**Band gap, formation energy, mean nearest-neighbour distance and density of states near the Fermi level across crystals that contain lithium**

VASP calculations with PBEsol gave the band gap, formation energy, mean nearest-neighbour distance and density of states near the Fermi level of the 15 crystals that contain lithium set out in the table. Measured band gaps are usually larger than those obtained with PBEsol. A caution: some of these crystals exist only on paper, and calculations like these cannot show whether they can be made.

```
crystal	band gap (eV)	formation energy (eV/atom)	mean nearest-neighbour distance (Å)	DOS within 0.2 eV of the Fermi level (states/eV per atom)
Li2Lu (cubic Laves)	0.00	0.15	3.0082	0.82
Li2Mg (cubic Laves)	0.00	0.00	2.9070	0.53
LiAl (P4/mmm)	0.00	-0.10	2.7021	0.26
Li3Ag (Fm-3m)	0.00	-0.13	2.7586	0.37
LiCuBi2S6 (R3)	0.00	-0.19	2.4389	0.69
Li2AlIn (Heusler)	0.00	-0.19	2.7954	0.29
LiBi2 (Cmcm)	0.00	-0.20	3.2245	0.41
CaLiGa2 (F-43m)	0.00	-0.28	2.9025	0.48
LiIn (CsCl type)	0.00	-0.31	2.9005	0.29
Li4AlAgPd2 (R-3m)	0.00	-0.33	2.5491	0.32
LiPt2Ge (Heusler)	0.00	-0.55	2.6042	0.55
LiTiRh2 (Heusler)	0.00	-0.61	2.5718	0.55
Li2GaPt (F-43m)	0.00	-0.65	2.5917	0.33
LiMoS2 (R-3m)	0.00	-0.86	2.4675	0.57
Li2NbBiO6 (P4/m)	0.00	-1.82	2.0668	0.04
```

For mean nearest-neighbour distance, the extremes are LiBi2 at 3.2245 Å and Li2NbBiO6 at 2.0668 Å, the former being the largest and the latter the smallest in the set. Taken across the table, the crystals with the higher formation energy mostly show the larger mean nearest-neighbour distance too. It does not hold for LiCuBi2S6 against LiPt2Ge: formation energy −0.19 eV/atom against −0.55 eV/atom, but mean nearest-neighbour distance 2.4389 Å against 2.6042 Å, so the mean nearest-neighbour distance of LiCuBi2S6 is smaller.